Table of mean nearest-neighbour distance and band gap: crystals of four elements

Using the unnamed code and r2SCAN+rVV10+SOC, the mean nearest-neighbour distance and band gap were calculated for 12 crystals of four elements. The results are tabulated below. The mean atomic mass requires no calculation beyond the chemical formula of each crystal.

| crystal | structure | mean nearest-neighbour distance (Å) | mean atomic mass (u) | band gap (eV) |
|---|---|---|---|---|
| InGe2BiS5 | P3m1 | 2.5995 | 69.93 | 0.00 |
| NbWMo2S8 | P-6m2 | 2.4217 | 60.43 | 0.00 |
| PbH9C3Cl | P2_1/m | 1.2801 | 20.55 | 4.03 |
| LaCuAuGe2 | I-4m2 | 2.6676 | 108.94 | 0.00 |
| YSc2In2N5 | Imm2 | 2.2814 | 47.85 | 1.40 |
| Zr10CuAuSn6 | P-31m | 2.8581 | 104.72 | 0.00 |
| SiH9C3Cl | P2_1/m | 1.2195 | 7.76 | 6.37 |
| YSc2Al2N5 | Imm2 | 2.1343 | 30.28 | 0.89 |
| TaNbAl10Pt4 | Cmmm | 2.6049 | 82.75 | 0.00 |
| Mg2GaAuS4 | I-42m | 2.3456 | 55.44 | 1.77 |
| ZnPbTeSe | R3m | 2.6837 | 119.79 | 0.86 |
| CdPbPF | P4/nmm | 2.6131 | 92.40 | 0.80 |

The band gaps and mean nearest-neighbour distances broadly run against each other: where the band gap is larger, the mean nearest-neighbour distance is mostly smaller. One departure concerns ZnPbTeSe and InGe2BiS5. The band gap is 0.86 eV for ZnPbTeSe and 0.00 eV for InGe2BiS5, while the mean nearest-neighbour distance is 2.6837 Å and 2.5995 Å respectively, so the mean nearest-neighbour distance of ZnPbTeSe is larger despite the larger band gap. A further exception is CdPbPF compared with NbWMo2S8: the band gap of CdPbPF is larger (0.80 eV against 0.00 eV), yet its mean nearest-neighbour distance is larger (2.6131 Å against 2.4217 Å).